# Data for crystals of space group P6_222: density, volume per atom and band gap

This table contains calculated density, volume per atom and band gap for 15 crystals of space group P6_222. Method: PBEsol. Code: VASP.

```
crystal	density (g/cm³)	volume per atom (Å³)	band gap (eV)
WC2	13.18	8.7	0.0
MoGe2	8.99	14.9	0.0
Al2Si	2.92	15.6	0.0
NbGe2	8.31	15.9	0.0
ZnS	4.66	17.4	1.6
Mg2Cu	3.52	17.6	0.0
Mg2Pt	7.25	18.6	0.0
Mg2Pd	4.60	18.7	0.0
MoSn2	9.63	19.2	0.2
Al2Sn	4.76	20.1	0.0
ZnSe	5.94	20.2	0.6
SiS2	1.96	26.0	2.0
GeS2	2.64	28.7	1.0
CdF2	2.63	31.6	3.7
SnS2	2.86	35.4	0.9
```

Crystals with a larger volume per atom tend to have a larger band gap. Counter to this, Al2Sn combines a larger volume per atom than ZnS (20.1 Å³ against 17.4 Å³) with a smaller band gap (0.0 eV against 1.6 eV). PBEsol usually gives band gaps smaller than those measured.